Transverse speed of sound, longitudinal speed of sound and elastic constant C12 for a set of crystals that contain silver

We consider 13 crystals that contain silver. Their transverse speed of sound, longitudinal speed of sound and elastic constant C12, given in the table, are results of PBEsol calculations carried out in Quantum ESPRESSO.

<table>
<tr><th>crystal</th><th>structure</th><th>transverse speed of sound (km/s)</th><th>longitudinal speed of sound (km/s)</th><th>C12 (GPa)</th></tr>
<tr><td>AgCl</td><td>zinc blende</td><td>0.7</td><td>3.018</td><td>39</td></tr>
<tr><td>CuAg7</td><td>Fm-3m</td><td>2.0</td><td>4.124</td><td>109</td></tr>
<tr><td>AlAgS2</td><td>I-42d</td><td>2.3</td><td>5.076</td><td>66</td></tr>
<tr><td>AgMo3</td><td>P4/mmm</td><td>2.5</td><td>5.348</td><td>189</td></tr>
<tr><td>AgAu</td><td>P4/mmm</td><td>1.5</td><td>3.598</td><td>102</td></tr>
<tr><td>ZrAg</td><td>P4/nmm</td><td>2.5</td><td>4.767</td><td>102</td></tr>
<tr><td>AlAgO2</td><td>I-42d</td><td>1.6</td><td>5.158</td><td>129</td></tr>
<tr><td>LiAg2Si</td><td>Heusler</td><td>2.3</td><td>4.548</td><td>83</td></tr>
<tr><td>Ag3Hg</td><td>Cu3Au type</td><td>1.5</td><td>3.458</td><td>101</td></tr>
<tr><td>LaAg</td><td>CsCl type</td><td>1.3</td><td>3.156</td><td>54</td></tr>
<tr><td>LaAl3Ag2</td><td>P6/mmm</td><td>3.0</td><td>5.162</td><td>55</td></tr>
<tr><td>AgPtMo6</td><td>Pm-3</td><td>2.7</td><td>5.649</td><td>158</td></tr>
<tr><td>AgMo3</td><td>Cu3Au type</td><td>3.0</td><td>5.928</td><td>216</td></tr>
</table>

A higher longitudinal speed of sound is generally accompanied by a higher elastic constant C12 in this table. Consider, as a counterexample, LaAl3Ag2 and CuAg7. The longitudinal speed of sound is 5.162 km/s for LaAl3Ag2 and 4.124 km/s for CuAg7, whereas the elastic constant C12 is 55 GPa and 109 GPa, so the elastic constant C12 of LaAl3Ag2 is lower despite its higher longitudinal speed of sound. Although the longitudinal speed of sound of AlAgO2, 5.158 km/s, is close to that of LaAl3Ag2, 5.162 km/s, their elastic constants C12 differ clearly: 129 GPa against 55 GPa. The mean elastic constant C12 is 188 GPa among the 3 crystals that contain molybdenum and 84 GPa among the rest.